## Summary of surface energy and mean nearest-neighbour distance for films with (11-20) faces

For 9 films with (11-20) faces we calculated the surface energy and mean nearest-neighbour distance with SevenNet-0 in SevenNet. The values are set out in the following table.

```
crystal           crystal structure    film  surface energy (J/m²)  mean nearest-neighbour distance (Å)
ScAgS2(11-20)                   R3m   3.7 Å                    0.3                               2.4583
SrCaTeS(11-20)                  R3m   8.8 Å                    0.6                               2.8653
NiCu3(11-20)                   R-3m   6.2 Å                    1.6                               2.4394
LaOF(11-20)                    R-3m   8.0 Å                    0.8                               2.3601
MgSnPbSe3(11-20)               P3m1   6.2 Å                    0.4                               2.7079
CoNiSi4(11-20)                 R-3m   5.7 Å                    1.0                               2.2794
TiZnO3(11-20)                   R-3   7.6 Å                    0.9                               1.8869
Ga3CoCu(11-20)                 P3m1   8.2 Å                    0.8                               2.4214
GaAs(11-20)                wurtzite  12.0 Å                    0.5                               2.4749
```

At the top of the range for surface energy is NiCu3(11-20), with 1.6 J/m². At the bottom is ScAgS2(11-20), with 0.3 J/m². The data suggest that the surface energy is generally lower for crystals with a larger mean nearest-neighbour distance. Compare SrCaTeS(11-20) with ScAgS2(11-20): mean nearest-neighbour distance 2.8653 Å against 2.4583 Å, surface energy 0.6 J/m² against 0.3 J/m². Here the larger mean nearest-neighbour distance comes with a higher surface energy, contrary to the tendency. A similar mean nearest-neighbour distance does not guarantee a similar surface energy. ScAgS2(11-20) (2.4583 Å) and NiCu3(11-20) (2.4394 Å) have surface energies of 0.3 J/m² and 1.6 J/m² respectively.